Calculated change in volume per atom and distance to the site's neighbours in point defects in crystals that contain silicon

Each row holds one of 6 point defects in crystals that contain silicon. The columns give change in volume per atom and distance to the site's neighbours. The values come from calculations with PET-OMat-S in UPET.

| crystal | crystal structure | defect | change in volume (%) | mean distance to neighbours (Å) |
|---|---|---|---|---|
| Si11Ge | P3m1 | P-doped, cell of 48 atoms | -0.439 | 2.372 |
| TaSiC2 | P6_3mc | Ga-doped, cell of 32 atoms | 1.436 | 2.072 |
| BaSi2 | Pnma | 3.12% F | -0.335 | 2.613 |
| Si4Ge3Sn3 | Imm2 | 12.5% Ga | 0.733 | 2.574 |
| SiC | R3m | 12.5% Li | 3.980 | 2.215 |
| MgSiO3 | C2/c | 12.5% Sb | 4.104 | 1.997 |

The table shows a tendency. As the distance to the site's neighbours grows, the change in volume per atom mostly falls. One exception is BaSi2 with 3.12% F. Its distance to the site's neighbours of 2.613 Å exceeds the 2.372 Å of P-doped Si11Ge. Its change in volume per atom, -0.335 %, is nevertheless larger than the -0.439 % of P-doped Si11Ge. Of the crystals in the table, MgSiO3 with 12.5% Sb has the largest change in volume per atom, at 4.104 %. The smallest change in volume per atom belongs to P-doped Si11Ge, at -0.439 %.